### Density of states near the Fermi level, mean nearest-neighbour distance and work function of films with (10-10) faces: Calculated Values

Calculated with PBEsol in Quantum ESPRESSO, the density of states near the Fermi level, mean nearest-neighbour distance and work function of 11 films with (10-10) faces are collected in the table below.

\begin{tabular}{lrrrrr}
\hline
crystal & crystal structure & film & DOS within 0.2 eV of the Fermi level (states/eV per atom) & mean nearest-neighbour distance (Å) & work function (eV) \\
\hline
Al3Pt2(10-10) & P-3m1 & 7.3 Å & 0.265 & 2.4670 & 4.661 \\
CsC8(10-10) & P6/mmm & 17.2 Å & 0.403 & 1.6173 & 2.862 \\
YSc2N3(10-10) & P-3m1 & 5.6 Å & 0.457 & 2.0178 & 3.758 \\
Pb(10-10) & hcp & 14.9 Å & 0.476 & 3.3434 & 3.808 \\
HfTiN2(10-10) & P-3m1 & 6.2 Å & 0.485 & 2.0233 & 4.021 \\
Be2Fe(10-10) & P6\_3/mmc & 3.6 Å & 0.512 & 2.1262 & 4.868 \\
TiNbAlC(10-10) & P-3m1 & 8.0 Å & 0.654 & 2.2544 & 4.010 \\
Nb2CN(10-10) & R-3m & 4.5 Å & 0.656 & 2.0263 & 4.265 \\
TiNbC2(10-10) & R-3m & 4.5 Å & 0.720 & 2.0238 & 4.185 \\
Sr(10-10) & – & 7 Å, Sr at the surface & 1.401 & 4.0616 & 2.581 \\
La2Y(10-10) & – & 10 Å, Y at the surface & 2.022 & 3.4627 & 3.331 \\
\hline
\end{tabular}

At 4.868 eV, the work function of Be2Fe(10-10) is the largest in the set, and at 2.581 eV, that of Sr(10-10) is the smallest. The work function does not follow the density of states near the Fermi level in any clear way here.